Table of work function and density of states near the Fermi level for films with (111) faces

This table holds calculated work function and density of states near the Fermi level for 10 films with (111) faces. The method is PBE, and the program is GPAW 26.7.0. Before these calculations, the structures had been relaxed with PBEsol.

```
crystal        crystal structure                     film  work function (eV)  DOS within 0.2 eV of the Fermi level (states/eV per atom)
MgZr3(111)            Cu3Au type                    5.1 Å               3.956                                                        1.6
Au(111)                      bcc                    5.6 Å               5.220                                                        0.2
Co3W2Si4(111)                  –    9 Å, W at the surface               4.298                                                        0.5
Nb(111)                        –   8 Å, Nb at the surface               3.778                                                        1.3
Ru(111)                        –  11 Å, Ru at the surface               4.973                                                        1.2
HfAl3(111)            Cu3Au type                   11.7 Å               4.385                                                        0.3
CoSi2(111)              fluorite                   18.4 Å               5.088                                                        0.5
PdPt(111)                      –   9 Å, Pt at the surface               5.679                                                        2.1
AlCo3(111)            Cu3Au type                    8.1 Å               4.772                                                        1.3
Ni(111)                      fcc                    6.0 Å               5.084                                                        1.8
```

The density of states near the Fermi level ranges from 0.2 states/eV per atom for Au(111) up to 2.1 states/eV per atom for PdPt(111). Sorting by density of states near the Fermi level does not bring the work function into any clear order.